### Crystals of four elements: minimum direct gap, refractive index at 589 nm and onset of strong absorption

Below are minimum direct gap, refractive index at 589 nm and onset of strong absorption of 13 crystals of four elements. We calculated them with VASP at the TASK level. Structure relaxation was done separately, with r2SCAN.

| crystal | minimum direct gap (eV) | refractive index at 589 nm | onset of absorption above 10 per μm (eV) |
|---|---|---|---|
| AlGa4In3Sb8 (Pm) | 0.185 | 3.8 | 2.08 |
| AlGa4In3As8 (Pm) | 0.839 | 3.3 | 2.65 |
| CuSiAsS (R3m) | 1.145 | 3.3 | 2.38 |
| ZnCu2GeS4 (I-4) | 1.500 | 3.2 | 2.11 |
| Mg2Zn3TeS4 (R3m) | 1.657 | 2.2 | 4.74 |
| AlGa4In3N8 (Pm) | 1.728 | 2.4 | 3.60 |
| Ba2HfTiO6 (P4/mmm) | 2.842 | 2.2 | 3.88 |
| YScC3N6 (Cm) | 3.289 | 2.2 | 4.07 |
| ZrSnPb2O6 (P4/mmm) | 3.894 | 2.3 | 4.81 |
| HfSnPb2O6 (P4/mmm) | 3.978 | 2.2 | 4.85 |
| La2ScAlO6 (R-3) | 5.601 | 2.0 | 5.81 |
| La2AlGaO6 (R-3) | 5.666 | 2.0 | 6.00 |
| La2AlInO6 (R-3) | 5.889 | 2.0 | 5.95 |

The onset of strong absorption ranges from 2.08 eV for AlGa4In3Sb8 to 6.00 eV for La2AlGaO6. Crystals with a higher onset of strong absorption mostly have a larger minimum direct gap as well.

The tendency does not hold for AlGa4In3As8 compared with ZnCu2GeS4. AlGa4In3As8 has the higher onset of strong absorption, 2.65 eV against 2.11 eV. Its minimum direct gap of 0.839 eV is still smaller than the 1.500 eV of ZnCu2GeS4. The 3 crystals that contain lanthanum have a mean onset of strong absorption of 5.92 eV. The others average 3.52 eV.

These results say nothing about whether each crystal can actually be made. Some are known only from calculations.